Here I have collected change in volume per atom, gap between filled and empty levels and distance to the site's neighbours for 8 sulfur-doped crystals that contain selenium. All values were calculated with PBEsol, using the unnamed plane-wave code.

| crystal | crystal structure | defect | change in volume (%) | gap between filled and empty levels (eV) | mean distance to neighbours (Å) |
|---|---|---|---|---|---|
| Cu3PSe4 | Pmn2_1 | S-doped, cell of 32 atoms | -1.1 | 0.05 | 2.225 |
| Ga4GeSb2Se | I-42m | S-doped, cell of 40 atoms | -1.0 | 0.00 | 2.483 |
| GaCuSe2 | I-42d | S-doped, cell of 32 atoms | -1.0 | 0.17 | 2.291 |
| ZnCd5Hg2Se8 | Cm | S-doped, cell of 32 atoms | -0.8 | 0.17 | 2.537 |
| PbSe2 | I4/mcm | S-doped, cell of 24 atoms | -0.8 | 0.00 | 2.251 |
| Na3SbSe4 | I-43m | S-doped, cell of 32 atoms | -0.6 | 0.91 | 2.358 |
| MgSe | zinc blende | S-doped, cell of 54 atoms | -0.5 | 2.53 | 2.475 |
| InAgSe2O8 | C2/m | S-doped, cell of 48 atoms | 2.5 | 0.83 | 2.107 |

Crystals with a larger gap between filled and empty levels tend to have a larger change in volume per atom as well, though not in every case. Compare S-doped GaCuSe2 and S-doped PbSe2: gap between filled and empty levels 0.17 eV and 0.00 eV, change in volume per atom -1.0 % and -0.8 %. Here the crystal with the larger gap between filled and empty levels has the smaller change in volume per atom, against the trend.